## Mean nearest-neighbour distance and density, computed for crystals with the Heusler structure

UPET 0.3.1 calculations with PET-OMat-S supplied the mean nearest-neighbour distance and density of the 15 crystals with the Heusler structure tabulated below.

<table>
<tr><th>crystal</th><th>mean nearest-neighbour distance (Å)</th><th>density (g/cm³)</th></tr>
<tr><td>Sr2NdIn</td><td>3.6594</td><td>4.78</td></tr>
<tr><td>ScZr2Al</td><td>3.0136</td><td>5.01</td></tr>
<tr><td>TiAlNi2</td><td>2.5489</td><td>6.26</td></tr>
<tr><td>MgZn2Ag</td><td>2.7870</td><td>6.55</td></tr>
<tr><td>MnAlCu2</td><td>2.5650</td><td>6.68</td></tr>
<tr><td>Sc2ZnIr</td><td>2.8394</td><td>8.19</td></tr>
<tr><td>CrGaCo2</td><td>2.4774</td><td>8.50</td></tr>
<tr><td>MnNi2Sn</td><td>2.6166</td><td>8.76</td></tr>
<tr><td>InFeCo2</td><td>2.5862</td><td>9.00</td></tr>
<tr><td>MnCo2Sn</td><td>2.5928</td><td>9.02</td></tr>
<tr><td>NiCu2Sn</td><td>2.6236</td><td>9.09</td></tr>
<tr><td>MnFeRh2</td><td>2.6259</td><td>9.43</td></tr>
<tr><td>ScTaFe2</td><td>2.6563</td><td>9.71</td></tr>
<tr><td>Al2CoIr</td><td>2.5503</td><td>9.92</td></tr>
<tr><td>Ta2CdMo</td><td>2.8588</td><td>13.16</td></tr>
</table>

In this set the mean nearest-neighbour distance is largest for Sr2NdIn (3.6594 Å) and smallest for CrGaCo2 (2.4774 Å). In this set, the mean nearest-neighbour distance does not follow the density in any recognizable way.